**Work function and surface energy for a set of films with (001) faces that contain platinum**

Values of work function and surface energy were computed with PBE in VASP for 12 films with (001) faces that contain platinum. They are listed below.

| crystal | crystal structure | film | work function (eV) | surface energy (J/m²) |
|---|---|---|---|---|
| Pt2Mo(001) | Immm | 8.4 Å | 5.392 | 2.22 |
| Pt(001) | fcc | 15.9 Å | 5.678 | 1.87 |
| Pd2Pt(001) | I4/mmm | 11.9 Å | 5.070 | 1.54 |
| PdPtSi2(001) | P2_1/m | 18.2 Å | 4.677 | 1.54 |
| AlPt(001) | P2_13 | 7.4 Å | 4.549 | 1.36 |
| CePtSi2(001) | Cmcm | 4.2 Å | 4.096 | 1.31 |
| PtRuSiGe(001) | P2_1 | 14.7 Å | 4.376 | 1.07 |
| PtGe(001) | Pnma | 9.3 Å | 4.636 | 1.06 |
| PtSb2(001) | Pa-3 | 9.8 Å | 4.629 | 0.69 |
| PtSn4(001) | Ccce | 13.1 Å | 4.200 | 0.59 |
| PtBi2(001) | Pa-3 | 13.7 Å | 4.068 | 0.49 |
| PtBiTe(001) | P2_13 | 10.1 Å | 4.269 | 0.37 |

Pt(001) has the largest work function (5.678 eV) and PtBi2(001) the smallest (4.068 eV). The work function and the surface energy tend to increase together: crystals with a larger work function mostly have a higher surface energy. One exception is PtSb2(001). Its work function is larger than that of CePtSi2(001) (4.629 eV against 4.096 eV), but its surface energy, 0.69 J/m², is lower than that of CePtSi2(001), 1.31 J/m². The same kind of exception occurs for PtGe(001) and AlPt(001). Although PtGe(001) has the larger work function of the two (4.636 eV against 4.549 eV), its surface energy is lower: 1.06 J/m² against 1.36 J/m². For CePtSi2(001) and PtBi2(001), the work function is nearly the same (4.096 eV, 4.068 eV), whereas the surface energy is 1.31 J/m² for CePtSi2(001) and 0.49 J/m² for PtBi2(001).